Calculated ionisation energy and band gap of single layers

The table below lists 9 single layers with their ionisation energy and band gap. All values were calculated with rev-vdW-DF2 in VASP 6.6.1.

<table>
<tr><th>crystal</th><th>ionisation energy (eV)</th><th>band gap (eV)</th></tr>
<tr><td>PtSnS4</td><td>6.3</td><td>1.17</td></tr>
<tr><td>Ge2Bi2Se5</td><td>5.7</td><td>0.69</td></tr>
<tr><td>Ge2Bi3SbTe8</td><td>5.3</td><td>0.93</td></tr>
<tr><td>InS</td><td>6.6</td><td>1.76</td></tr>
<tr><td>Bi2S2O</td><td>5.3</td><td>0.97</td></tr>
<tr><td>V2PbO6</td><td>7.7</td><td>2.20</td></tr>
<tr><td>HfSn2Se5S</td><td>6.1</td><td>0.29</td></tr>
<tr><td>MoSiH4N2</td><td>6.5</td><td>1.79</td></tr>
<tr><td>WO2F2</td><td>9.0</td><td>2.40</td></tr>
</table>

If you compare pairs of crystals, the one with the higher ionisation energy mostly also has the larger band gap. Not every pair follows this. For HfSn2Se5S the ionisation energy is 6.1 eV and the band gap is 0.29 eV. For Bi2S2O they are 5.3 eV and 0.97 eV. So the higher ionisation energy here comes with the smaller band gap.